**Comparison of crystals of space group R-3c that contain sulfur by calculated lattice parameter a and band gap**

The table collects the calculated lattice parameter a and band gap of 6 crystals of space group R-3c that contain sulfur, obtained with r2SCAN as implemented in the unnamed plane-wave code.

```json
[
  {"crystal": "Zr3S", "a (Å)": 5.9187, "band gap (eV)": 0.0},
  {"crystal": "TeS3", "a (Å)": 6.7102, "band gap (eV)": 0.0},
  {"crystal": "In2S3", "a (Å)": 6.6012, "band gap (eV)": 1.0},
  {"crystal": "Ga2S3", "a (Å)": 6.1471, "band gap (eV)": 1.1},
  {"crystal": "Lu2S3", "a (Å)": 6.7154, "band gap (eV)": 2.9},
  {"crystal": "Al2S3", "a (Å)": 6.0400, "band gap (eV)": 2.9}
]
```

Values of the lattice parameter a range from 5.9187 Å for Zr3S to 6.7154 Å for Lu2S3. When the crystals are compared by lattice parameter a, no consistent pattern in the band gap emerges.